### Crystals that contain chromium: volume per atom, formation energy and density

For 20 crystals that contain chromium, the table gives volume per atom, formation energy and density. The values come from PBE calculations run in Quantum ESPRESSO 7.5.

| crystal | volume per atom (Å³) | formation energy (eV/atom) | density (g/cm³) |
|---|---|---|---|
| CrCoIrPb (F-43m) | 15.573 | 0.3980 | 13.604 |
| CrWN2 (Imm2) | 9.481 | -0.3692 | 11.553 |
| CrWMoC2 (R3m) | 10.960 | 0.0244 | 10.781 |
| HfCrN2 (P-6m2) | 10.128 | -0.7604 | 10.596 |
| CrNi3 (R-3m) | 11.008 | 0.0607 | 8.601 |
| NbCrMo2N4 (P2/m) | 9.844 | -0.5665 | 8.283 |
| NbCr2MoN2 (P4mm) | 10.953 | -0.5215 | 8.108 |
| Ti2CrWC4 (R-3m) | 9.760 | -0.4449 | 8.074 |
| Mn2Cr2C (P4/mmm) | 10.507 | 0.0805 | 7.140 |
| CrGa2O4 (spinel) | 11.121 | -1.5745 | 5.449 |
| CrFe3O6 (R3) | 10.037 | -1.4781 | 5.220 |
| KLaCrO4 (Cmmm) | 13.421 | -2.3663 | 5.197 |
| CrCuS2 (P-3m1) | 15.160 | -0.4511 | 4.920 |
| SrCaCr2O4 (I4/mmm) | 13.127 | -2.1088 | 4.676 |
| TiCrAlC (P-3m1) | 12.460 | -0.4687 | 4.626 |
| CrAlO3 (R3c) | 9.364 | -2.4428 | 4.503 |
| ScCrO3 (R3c) | 10.754 | -2.7226 | 4.476 |
| TiV2CrO8 (C2/m) | 12.143 | -2.4056 | 3.757 |
| CaCrO4 (I4_1/amd) | 14.137 | -2.4093 | 3.055 |
| V3CrO6 (R3m) | 18.746 | -1.9123 | 2.665 |

On the whole, density follows formation energy: where the formation energy is higher, the density tends to be higher. Mn2Cr2C and HfCrN2 go against this: Mn2Cr2C has the higher formation energy of the two (0.0805 eV/atom against -0.7604 eV/atom), yet its density is lower, 7.140 g/cm³ against 10.596 g/cm³. The highest formation energy in the table belongs to CrCoIrPb, at 0.3980 eV/atom, and the lowest to ScCrO3, at -2.7226 eV/atom. Not every crystal listed is known to be makeable. Calculations of this kind cannot decide that, and some exist only on paper.